The bulk modulus, maximum zone-centre phonon frequency without LO shift, volume per atom and density given below for 11 crystals of space group Immm come from calculations with SevenNet-l3i5 in SevenNet 0.13.0.

| crystal | bulk modulus (GPa) | max. phonon at Γ, no LO shift (cm⁻¹) | volume per atom (Å³) | density (g/cm³) |
|---|---|---|---|---|
| Ta2NbV2C5 | 300 | 670.1 | 10.568 | 9.69 |
| Hf2TiC3 | 240 | 658.2 | 11.830 | 10.31 |
| Sc4InN5 | 192 | 607.7 | 11.833 | 5.12 |
| Nb2CrCN2 | 204 | 606.2 | 10.391 | 7.40 |
| Na2CrO2 | 54 | 497.0 | 13.953 | 3.09 |
| Zr2HfN3 | 251 | 477.0 | 12.055 | 9.25 |
| Co3Ni2Si10 | 177 | 430.2 | 12.947 | 4.92 |
| Co2Ir | 225 | 270.8 | 12.049 | 14.24 |
| Zr2ZnNiGe2 | 126 | 268.6 | 16.711 | 7.48 |
| CoMo3 | 241 | 222.4 | 14.675 | 9.81 |
| BiSbTe3 | 40 | 122.3 | 33.646 | 7.04 |

The maximum zone-centre phonon frequency without LO shift is highest for Ta2NbV2C5 (670.1 cm⁻¹) and lowest for BiSbTe3 (122.3 cm⁻¹). The maximum zone-centre phonon frequency without LO shift and the volume per atom broadly move in opposite directions: a higher maximum zone-centre phonon frequency without LO shift usually comes with a smaller volume per atom. A counterexample is Na2CrO2, whose maximum zone-centre phonon frequency without LO shift (497.0 cm⁻¹) is higher than that of Co2Ir (270.8 cm⁻¹) but whose volume per atom (13.953 Å³) is larger than the value for Co2Ir (12.049 Å³). For the 3 crystals that contain carbon, the mean maximum zone-centre phonon frequency without LO shift comes to 644.8 cm⁻¹, and for the rest it comes to 362.0 cm⁻¹.